The table below lists the mean nearest-neighbour distance and band gap of 14 crystals of space group I-4m2, calculated with optB88-vdW in CP2K. Only the mean atomic mass stands apart from the calculated values, because it is determined by the formula.

| crystal | mean nearest-neighbour distance (Å) | mean atomic mass (u) | band gap (eV) |
|---|---|---|---|
| Al2GaN3 | 1.9144 | 27.6 | 3.138 |
| TlAuSe2 | 2.7565 | 139.8 | 0.000 |
| AlIn2Sb2As | 2.7131 | 95.8 | 0.000 |
| YSc2InN4 | 2.2574 | 43.7 | 0.820 |
| AlGa4P5 | 2.3867 | 46.1 | 1.571 |
| Hf2TiSiO8 | 1.7846 | 46.7 | 3.595 |
| Zn2CdSeS2 | 2.4337 | 64.4 | 1.098 |
| Al2GaAs3 | 2.4845 | 58.1 | 1.072 |
| AlGa4N5 | 1.9529 | 37.6 | 1.847 |
| Si5C | 2.1790 | 25.4 | 0.000 |
| SnBiSbS4 | 2.8039 | 82.5 | 0.000 |
| Al2GaP3 | 2.3802 | 36.1 | 1.779 |
| ZrHfSi2O8 | 1.7160 | 37.8 | 4.649 |
| Ti2CO2 | 1.8844 | 27.9 | 0.971 |

On the whole, crystals with a larger band gap tend to have a smaller mean nearest-neighbour distance, although the trend is not without exceptions. Al2GaAs3 is one case that doesn't fit. Its band gap of 1.072 eV is larger than the 0.000 eV of Si5C. Its mean nearest-neighbour distance of 2.4845 Å is larger than the 2.1790 Å of Si5C.